### Values of Young's modulus, Debye temperature, Poisson's ratio and longitudinal speed of sound calculated for crystals that contain oxygen

We calculated the Young's modulus, Debye temperature, Poisson's ratio and longitudinal speed of sound of 15 crystals that contain oxygen with MACE-MPA-0 in MACE and list the results below.

| crystal | Young's modulus (GPa) | elastic Debye temperature (K) | Poisson's ratio | longitudinal speed of sound (km/s) |
|---|---|---|---|---|
| Mg3CoO4 (Pm) | 127.9 | 550.59 | 0.3309 | 7.5 |
| MgCdGeSnO6 (R3) | 213.9 | 540.21 | 0.2887 | 6.7 |
| Li3AlGaInO6 (Cm) | 174.7 | 599.04 | 0.2458 | 6.7 |
| MgSb2O6 (P-42_1m) | 191.1 | 529.92 | 0.2759 | 6.6 |
| HfTi2SnO8 (P2) | 133.8 | 423.87 | 0.3651 | 6.4 |
| Ba2ZrRuO6 (Fm-3m) | 208.8 | 482.12 | 0.2851 | 6.4 |
| AlIn3O6 (R-3) | 179.5 | 472.41 | 0.3211 | 6.3 |
| Ba3HfNb2O9 (P4/mmm) | 201.2 | 454.45 | 0.2856 | 6.1 |
| La4Zr2HfO12 (R-3) | 175.8 | 432.39 | 0.2891 | 5.8 |
| Mg3ZnCd2O6 (P1) | 84.6 | 363.62 | 0.3516 | 5.4 |
| Hf3WO8 (C222) | 121.7 | 321.30 | 0.3727 | 5.1 |
| MgTeO4 (Cmcm) | 83.9 | 384.91 | 0.2362 | 4.8 |
| KZrTiBiO6 (Cm) | 74.3 | 320.79 | 0.2988 | 4.7 |
| Na3Cu5O4 (Cm) | 34.5 | 233.57 | 0.4018 | 4.2 |
| Cs2K3CuTeO2 (P-4m2) | 22.7 | 166.78 | 0.3120 | 3.1 |

MgCdGeSnO6 has the highest Young's modulus in the table, at 213.9 GPa, and Cs2K3CuTeO2 the lowest, at 22.7 GPa. Ordered by Debye temperature, the crystals fall roughly into the same order of Young's modulus.

Mg3CoO4 is an exception: its Debye temperature is higher than that of Ba3HfNb2O9 (550.59 K against 454.45 K), yet its Young's modulus is lower (127.9 GPa against 201.2 GPa). The Debye temperature is 550.59 K for Mg3CoO4 and 540.21 K for MgCdGeSnO6, nearly equal, whereas the Young's modulus is clearly different at 127.9 GPa and 213.9 GPa respectively.